Computed density and formation energy of crystals that contain aluminium

Calculations with PBE, performed in VASP, yield the density and formation energy of the 11 crystals that contain aluminium listed below. The column of mean atomic masses does not derive from the calculations. It follows from the composition given by the formula.

\begin{tabular}{lrrrr}
\hline
crystal & structure & density (g/cm³) & formation energy (eV/atom) & mean atomic mass (u) \\
\hline
Al2GaBSb4 & Cm & 4.79 & 0.07 & 77.69 \\
AlGaBiSb & P3m1 & 5.60 & -0.04 & 106.86 \\
Al3Ga3Sb3AsP2 & P31m & 4.28 & -0.27 & 66.02 \\
Li2AlGaGe2 & R3m & 3.89 & -0.29 & 42.64 \\
TiMn4Al8 & I4/mmm & 4.42 & -0.29 & 37.19 \\
AlGa2BP4 & Pm & 3.41 & -0.32 & 37.64 \\
AlGa2InP4 & Aem2 & 3.80 & -0.42 & 50.64 \\
CeAl2Ga2 & I4/mmm & 5.60 & -0.43 & 66.71 \\
Al2Ag2TeSe3 & C2 & 4.92 & -0.55 & 79.28 \\
Y3Al3NiPd2 & P-6 & 5.85 & -0.77 & 68.80 \\
AlTlBi2O6 & P4/mmm & 9.17 & -1.07 & 74.53 \\
\hline
\end{tabular}

The mean atomic mass and the density tend to rise together across the table. An exception is AlGa2InP4 compared with TiMn4Al8. Although AlGa2InP4 has the higher mean atomic mass, 50.64 u against 37.19 u, its density of 3.80 g/cm³ is lower than the 4.42 g/cm³ of TiMn4Al8. Density equals mean atomic mass over volume per atom. The volume per atom is 22.109 Å³ for AlGa2InP4 and 13.961 Å³ for TiMn4Al8, and the larger volume of AlGa2InP4 more than compensates for its heavier atoms. That is why AlGa2InP4 is the less dense crystal. The mean density is 3.83 g/cm³ over the 3 crystals that contain phosphorus and 5.53 g/cm³ over the remaining ones. The density ranges from 3.41 g/cm³ for AlGa2BP4 to 9.17 g/cm³ for AlTlBi2O6.

The densities obtained with PBE are usually slightly too low, since the volumes it gives are slightly larger than measured.